**Films that contain zinc and their work function, surface energy and band gap**

The table lists the work function, surface energy and band gap of 14 films that contain zinc. All values were calculated with PBE in GPAW.

| crystal | crystal structure | film | work function (eV) | surface energy (J/m²) | band gap (eV) |
|---|---|---|---|---|---|
| ZnCuS4(001) | P2_1/c | 8.9 Å | 5.2 | 0.186 | 0.0 |
| ZnPtAs2(11-20) | R3m | 8.2 Å | 4.8 | 0.195 | 0.0 |
| ZnSiBi2(11-20) | R3m | 9.0 Å | 4.2 | 0.312 | 0.0 |
| MgZn(100) | Pmmn | 6.2 Å | 3.3 | 0.647 | 0.0 |
| SrZn2Si2(010) | Imm2 | 4.4 Å | 3.8 | 0.687 | 0.0 |
| Sr2ZnPdSi6(010) | Cm | 6.6 Å | 3.7 | 0.696 | 0.0 |
| ZnAl3(111) | Cu3Au type | 11.6 Å | 4.1 | 0.753 | 0.0 |
| ZrZnAgC2(100) | I-4m2 | 6.1 Å | 3.6 | 0.769 | 0.0 |
| CaZnCd(010) | Ima2 | 8.0 Å | 2.9 | 0.789 | 0.0 |
| ZnAl(11-20) | R-3m | 7.2 Å | 3.9 | 0.794 | 0.0 |
| Zn3Ag(11-20) | P-6m2 | 7.2 Å | 4.2 | 0.803 | 0.0 |
| MnZn3(0001) | P6_3/mmc | 8.7 Å | 4.3 | 1.012 | 0.0 |
| Zn2Cu3(001) | Immm | 13.3 Å | 4.4 | 1.447 | 0.0 |
| ZnNi(110) | P4/mmm | 7.7 Å | 4.5 | 1.636 | 0.0 |

In this table the surface energy and the work function show no clear relation. The surface energy ranges from 0.186 J/m² for ZnCuS4(001) to 1.636 J/m² for ZnNi(110). A similar surface energy does not mean a similar work function. CaZnCd(010) and ZnAl(11-20) show this. Their surface energies are 0.789 J/m² and 0.794 J/m², their work functions 2.9 eV and 3.9 eV.